### Change in volume per atom, distance to the site's neighbours and maximum gap near the Fermi level for bismuth-doped crystals

The following table contains calculated change in volume per atom, distance to the site's neighbours and maximum gap near the Fermi level for 10 bismuth-doped crystals. All calculations used r2SCAN and were run in the unnamed plane-wave code.

```
crystal    crystal structure                      defect  change in volume (%)  mean distance to neighbours (Å)  max. gap near the Fermi level (eV)
Sn2PbSe2S               P3m1  Bi-doped, cell of 24 atoms                 -0.07                           2.9490                               0.269
Sb4Te4SeS                 P1  Bi-doped, cell of 30 atoms                 -0.87                           3.0338                               0.408
MgGeP2                 I-42d  Bi-doped, cell of 40 atoms                  1.54                           2.7670                               0.558
SnPb3O6                  R-3  Bi-doped, cell of 40 atoms                  2.58                           2.1390                               0.691
PbTe               rock salt  Bi-doped, cell of 32 atoms                 -0.41                           3.2375                               0.826
Cd2SiGeO6                 R3  Bi-doped, cell of 40 atoms                  5.02                           2.1928                               0.996
GaN                 wurtzite  Bi-doped, cell of 36 atoms                  3.67                           2.2817                               1.146
CdSe             zinc blende  Bi-doped, cell of 32 atoms                  2.76                           2.8476                               1.256
TiO2                I4_1/amd  Bi-doped, cell of 30 atoms                  4.83                           2.1546                               1.433
MnS                    I-4m2  Bi-doped, cell of 32 atoms                  2.51                           2.7487                               1.562
```

- In most cases, a crystal whose distance to the site's neighbours is larger has a change in volume per atom that is smaller.
- A comparison of Bi-doped Cd2SiGeO6 and Bi-doped SnPb3O6 runs against this tendency. Bi-doped Cd2SiGeO6 has the larger distance to the site's neighbours of the two (2.1928 Å against 2.1390 Å), while its change in volume per atom (5.02 %) is larger than that of Bi-doped SnPb3O6 (2.58 %).
- Averaged over the 3 crystals that contain oxygen, the change in volume per atom is 4.14 %. For the other crystals the average is 1.30 %.
- The values of change in volume per atom span the interval between -0.87 %, for Bi-doped Sb4Te4SeS, and 5.02 %, for Bi-doped Cd2SiGeO6.